This table holds calculated formation energy, density and volume per atom for 10 crystals that contain germanium. The method is PBE, and the program is CP2K.

| crystal | structure | formation energy (eV/atom) | density (g/cm³) | volume per atom (Å³) |
|---|---|---|---|---|
| SiGe2Pb | F-43m | 0.2320 | 5.8 | 27.33 |
| Ge3Sn2Se5 | C2/m | -0.2941 | 5.7 | 24.84 |
| Si2GeSn3 | Imm2 | 0.1527 | 4.7 | 28.85 |
| GeSnSb4S8 | P1 | -0.1989 | 3.8 | 29.36 |
| Ge3Sn3Pb4 | Imm2 | 0.1685 | 6.6 | 35.29 |
| GeSn7 | Cm | 0.0439 | 5.3 | 35.38 |
| ZrTiGe | R3m | -0.2353 | 5.7 | 20.52 |
| HfGeO3 | cubic perovskite | -2.2359 | 7.3 | 13.57 |
| V2Mo2Si5Ge3 | Amm2 | -0.2726 | 6.4 | 14.01 |
| W2Si3Ge | Imma | -0.2052 | 10.3 | 14.14 |

- Of all entries, GeSn7 has the largest volume per atom (35.38 Å³) and HfGeO3 the smallest (13.57 Å³).
- The volume per atom is mostly larger where the formation energy is higher.
- Compare SiGe2Pb with GeSn7. With 0.2320 eV/atom, SiGe2Pb has the higher formation energy (against 0.0439 eV/atom), yet its volume per atom of 27.33 Å³ is smaller than the 35.38 Å³ of GeSn7.
- W2Si3Ge and Ge3Sn2Se5 are another exception. W2Si3Ge has the higher formation energy (-0.2052 eV/atom against -0.2941 eV/atom), yet its volume per atom is smaller than that of Ge3Sn2Se5 (14.14 Å³ against 24.84 Å³).
- Averaged over the 5 crystals that contain tin, the volume per atom is 30.74 Å³. Over the remaining crystals it is 17.91 Å³.